For 8 crystals of the WC type, the table gives the lattice parameter c, density of states near the Fermi level and mean nearest-neighbour distance as obtained from PBEsol+SOC calculations carried out with VASP. Unlike the other columns, the mean atomic mass needs no calculation. It is fixed by the formula alone.

| crystal | mean atomic mass (u) | c (Å) | DOS within 0.2 eV of the Fermi level (states/eV per atom) | mean nearest-neighbour distance (Å) |
|---|---|---|---|---|
| HfSe | 128.7 | 3.5943 | 0.1 | 2.6917 |
| ZrSe | 85.1 | 3.6018 | 0.1 | 2.7206 |
| NbN | 53.5 | 2.8752 | 0.1 | 2.2291 |
| WN | 98.9 | 2.8709 | 0.5 | 2.1804 |
| CuIr | 127.9 | 4.2831 | 1.1 | 2.6337 |
| TiSe | 63.4 | 3.3608 | 0.2 | 2.5714 |
| VSe | 65.0 | 3.2288 | 0.9 | 2.4870 |
| TaN | 97.5 | 2.8736 | 0.0 | 2.2183 |

If the crystals are compared in pairs, the one with the larger mean nearest-neighbour distance mostly has the larger lattice parameter c too. HfSe and CuIr show that the rule can fail. The mean nearest-neighbour distance is larger for HfSe (2.6917 Å) than for CuIr (2.6337 Å), whereas the lattice parameter c is smaller for HfSe (3.5943 Å) than for CuIr (4.2831 Å). Down one group of the periodic table, the lattice parameter c changes direction along the way: TiSe 3.3608 Å, ZrSe 3.6018 Å, HfSe 3.5943 Å. If we separate the 3 crystals that contain nitrogen from the others, their mean lattice parameter c is 2.8732 Å against 3.6138 Å. Of the crystals listed, CuIr has the largest lattice parameter c, 4.2831 Å, and WN the smallest, 2.8709 Å.